Below are the volume per atom and band gap of 14 crystals of space group I4_1md. All values were calculated at the HSE06 level with the unnamed code.

```json
[
  {"crystal": "In2Se3", "volume per atom (Å³)": 34.884, "band gap (eV)": 2.28},
  {"crystal": "Ga2Se3", "volume per atom (Å³)": 28.540, "band gap (eV)": 2.74},
  {"crystal": "Al2Se3", "volume per atom (Å³)": 27.994, "band gap (eV)": 3.53},
  {"crystal": "VGeS4", "volume per atom (Å³)": 18.745, "band gap (eV)": 0.00},
  {"crystal": "NbAs", "volume per atom (Å³)": 17.245, "band gap (eV)": 0.00},
  {"crystal": "TaP", "volume per atom (Å³)": 15.590, "band gap (eV)": 0.00},
  {"crystal": "HfSnO4", "volume per atom (Å³)": 12.335, "band gap (eV)": 4.11},
  {"crystal": "InIrO4", "volume per atom (Å³)": 11.628, "band gap (eV)": 0.00},
  {"crystal": "HfTiO4", "volume per atom (Å³)": 11.431, "band gap (eV)": 4.02},
  {"crystal": "TiSnO4", "volume per atom (Å³)": 11.172, "band gap (eV)": 3.48},
  {"crystal": "GeSnO4", "volume per atom (Å³)": 10.662, "band gap (eV)": 3.15},
  {"crystal": "IrRuO4", "volume per atom (Å³)": 10.319, "band gap (eV)": 0.00},
  {"crystal": "GaIrO4", "volume per atom (Å³)": 10.184, "band gap (eV)": 0.00},
  {"crystal": "AlIrO4", "volume per atom (Å³)": 9.628, "band gap (eV)": 0.00}
]
```

Of the crystals listed, In2Se3 has the largest volume per atom, at 34.884 Å³, while AlIrO4 has the smallest, at 9.628 Å³. I see no clear relation between the volume per atom and the band gap in this table. The volume per atom rises at every step of the series AlIrO4 9.628 Å³, GaIrO4 10.184 Å³, InIrO4 11.628 Å³, in which one element descends its group. InIrO4 and HfTiO4 have nearly the same volume per atom (11.628 Å³ and 11.431 Å³), but clearly different band gaps (0.00 eV and 4.02 eV).